# Surface energy, ionisation energy, minimum direct gap and mean nearest-neighbour distance of films with (100) faces that contain sulfur

Here we turn to 7 films with (100) faces that contain sulfur. Their surface energy, ionisation energy, minimum direct gap and mean nearest-neighbour distance, as calculated with r2SCAN+D3(BJ)-ATM in the unnamed code, are listed in the table that follows.

| crystal | crystal structure | film | surface energy (J/m²) | ionisation energy (eV) | minimum direct gap (eV) | mean nearest-neighbour distance (Å) |
|---|---|---|---|---|---|---|
| ZrSO(100) | P4/nmm | 10.7 Å | 1.165 | 6.2 | 1.87 | 2.3042 |
| SrCu2S2(100) | I4/mmm | 11.2 Å | 1.098 | 3.8 | 0.62 | 2.3962 |
| Mg2ZnCd2S5(100) | Imm2 | 6.0 Å | 0.693 | 6.1 | 2.51 | 2.3904 |
| Ag2S3(100) | Fdd2 | 12.0 Å | 0.588 | 5.6 | 1.24 | 2.2235 |
| GaCuS2(100) | Pmn2_1 | 7.5 Å | 0.515 | 5.5 | 1.58 | 2.2228 |
| Ag3AsS4(100) | Pmn2_1 | 11.6 Å | 0.445 | 5.9 | 1.42 | 2.2956 |
| ZnHg2TeS2(100) | Imm2 | 8.6 Å | 0.321 | 5.7 | 1.48 | 2.4047 |

In most cases, a crystal with a larger minimum direct gap also has a higher ionisation energy, though this should be read as a tendency rather than a strict rule. GaCuS2(100) is one case that doesn't fit. Its minimum direct gap of 1.58 eV is larger than the 1.42 eV of Ag3AsS4(100). Its ionisation energy of 5.5 eV is lower than the 5.9 eV of Ag3AsS4(100). In the table, Mg2ZnCd2S5(100) has the largest minimum direct gap and SrCu2S2(100) the smallest, with values of 2.51 eV and 0.62 eV respectively.